Formation energy, Debye temperature and longitudinal speed of sound of crystals of space group Cmmm

I calculated the formation energy, Debye temperature and longitudinal speed of sound of 10 crystals of space group Cmmm with MACE-MPA-0, using MACE, and the table lists the results.

| crystal | formation energy (eV/atom) | elastic Debye temperature (K) | longitudinal speed of sound (km/s) |
|---|---|---|---|
| ZrTiW12 | 0.01 | 341.05 | 5.120 |
| GdCo4Ni | −0.12 | 361.59 | 5.128 |
| NbW | −0.05 | 341.15 | 5.465 |
| TaAlCo | −0.20 | 305.32 | 4.825 |
| TaCo2Mo | −0.03 | 356.15 | 5.281 |
| Ni3IrSi8 | −0.39 | 373.55 | 6.114 |
| TaW3Si8 | −0.37 | 596.26 | 7.305 |
| MgSb2O6 | −1.87 | 559.28 | 6.759 |
| Ba2SrSn3O9 | −2.33 | 479.33 | 6.072 |
| TaW7 | −0.03 | 355.74 | 5.344 |

On the whole, the Debye temperature is higher where the longitudinal speed of sound is higher. NbW has a higher longitudinal speed of sound than GdCo4Ni (5.465 km/s against 5.128 km/s), yet its Debye temperature is lower: 341.15 K against 361.59 K.